Elastic constant C44, density and elastic constant C11 computed for crystals that contain niobium

This file covers 10 crystals that contain niobium. Their elastic constant C44, density and elastic constant C11 are results of calculations with PET-OMAD-S in UPET 0.3.1, not measured values.

<table>
<tr><th>crystal</th><th>C44 (GPa)</th><th>density (g/cm³)</th><th>C11 (GPa)</th></tr>
<tr><td>LiNbO3 (R-3)</td><td>20.99</td><td>4.5</td><td>208.03</td></tr>
<tr><td>NbRuSi (half-Heusler)</td><td>40.67</td><td>7.4</td><td>231.39</td></tr>
<tr><td>NbGeO4 (I-4m2)</td><td>34.26</td><td>5.2</td><td>255.92</td></tr>
<tr><td>NbAlWC (P6_3mc)</td><td>140.18</td><td>9.6</td><td>284.95</td></tr>
<tr><td>NbMo (CsCl type)</td><td>41.65</td><td>9.6</td><td>320.15</td></tr>
<tr><td>HfTaNb2C2 (P3m1)</td><td>47.38</td><td>11.1</td><td>345.06</td></tr>
<tr><td>HfNb2CN2 (P3m1)</td><td>181.14</td><td>10.2</td><td>446.57</td></tr>
<tr><td>HfTiNbC3 (I4mm)</td><td>136.77</td><td>8.9</td><td>468.16</td></tr>
<tr><td>TaNbWC3 (I4mm)</td><td>101.94</td><td>12.7</td><td>499.16</td></tr>
<tr><td>NbIr6Mo (P-6m2)</td><td>160.20</td><td>19.4</td><td>581.54</td></tr>
</table>

The density ranges from 4.5 g/cm³ for LiNbO3 to 19.4 g/cm³ for NbIr6Mo. Crystals with a higher density tend to have a higher elastic constant C11 as well, although the relation is not strict. One case that departs from this is HfTaNb2C2, whose density of 11.1 g/cm³ exceeds the 8.9 g/cm³ of HfTiNbC3, while its elastic constant C11 of 345.06 GPa is lower than the 468.16 GPa of HfTiNbC3.